Table of outward shift of the neighbours and maximum shift of a host atom for point defects in crystals that contain sulfur

This table contains 8 point defects in crystals that contain sulfur together with their outward shift of the neighbours and maximum shift of a host atom. None of the values were taken from elsewhere, since I calculated all of them with PBE+D3(BJ) in GPAW.

| crystal | crystal structure | defect | mean outward shift of neighbours (Å) | max. shift of a host atom (Å) |
|---|---|---|---|---|
| WMoSe2S2 | P3m1 | S vacancy (site 4 of 4), cell of 35 atoms | -0.04 | 0.042 |
| TaNbSe3S | P3m1 | Ta vacancy, cell of 23 atoms | -0.02 | 0.084 |
| W4Se7S | P3m1 | Se vacancy (site 2 of 7), cell of 35 atoms | -0.08 | 0.090 |
| Mo4Te3SeS4 | P3m1 | S vacancy (site 1 of 4), cell of 35 atoms | 0.04 | 0.125 |
| GeSnSe3S | P3m1 | Se vacancy (site 3 of 3), cell of 23 atoms | 0.14 | 0.141 |
| Ga4Se3S | P3m1 | Ga-on-Se antisite (site 1 of 6), cell of 48 atoms | 0.11 | 0.164 |
| Mo4TeSeS6 | Cm | S-on-Mo antisite (site 4 of 4), cell of 24 atoms | 0.10 | 0.313 |
| GaSBr | Pmmn | Ga vacancy, cell of 23 atoms | 0.09 | 1.275 |

At the top of the range for outward shift of the neighbours is the Se vacancy in GeSnSe3S with 0.14 Å, and at the bottom is the Se vacancy in W4Se7S with -0.08 Å. When I compared the outward shift of the neighbours with the maximum shift of a host atom, a larger outward shift of the neighbours was most of the time linked to a larger maximum shift of a host atom. An example that breaks the pattern is the Se vacancy in GeSnSe3S compared with the Ga vacancy in GaSBr. Its outward shift of the neighbours (0.14 Å) is larger than that of the Ga vacancy in GaSBr (0.09 Å), and still its maximum shift of a host atom (0.141 Å) is smaller than the 1.275 Å of the Ga vacancy in GaSBr.